Calculated formation energy, effective hole mass, density and volume per atom for crystals that contain bismuth

What follows is a table of 10 crystals that contain bismuth. For each, the formation energy, effective hole mass, density and volume per atom come from calculations with PBEsol, carried out in GPAW 26.7.0. Calculations of this kind do not show whether all of these crystals can actually be made, and some of them exist only on paper.

```
crystal             formation energy (eV/atom)  hole mass (mₑ)  density (g/cm³)  volume per atom (Å³)
NaBiS2 (P-6m2)                          -0.443            0.74            4.211                  29.2
NaLi5Bi2 (P3m1)                         -0.510            0.20            4.406                  22.4
Al2Ga2BiAs3 (Fmm2)                      -0.229            0.07            5.222                  24.9
NaBiS2 (I4_1/amd)                       -0.763            0.12            5.363                  22.9
BiS2 (C2/m)                             -0.333            0.29            6.539                  23.1
AgBi2S3Br (P2_1/m)                      -0.427            0.53            7.149                  23.3
LaIn2BiO6 (P-3m1)                       -1.964            1.97            7.309                  15.3
LaAl2BiO6 (I-42m)                       -2.751            1.17            7.652                  10.8
CuAgBi2O4 (P-6m2)                       -0.771            1.55            7.692                  17.6
MgTiBi2O6 (R-3)                         -2.107            1.01            7.925                  12.3
```

Of all the crystals in the table, LaIn2BiO6 has the largest effective hole mass, at 1.97 mₑ, and Al2Ga2BiAs3 has the smallest, at 0.07 mₑ. The effective hole mass and the formation energy are broadly linked in an inverse way, in that crystals with a larger effective hole mass mostly show a lower formation energy.

One exception is AgBi2S3Br. Its effective hole mass of 0.53 mₑ is larger than the 0.12 mₑ of NaBiS2 (I4_1/amd), but its formation energy, at -0.427 eV/atom, is higher than that of NaBiS2 (I4_1/amd), at -0.763 eV/atom. Of the crystals in the table, 4 contain oxygen. Their mean effective hole mass is 1.43 mₑ, against 0.33 mₑ for the others.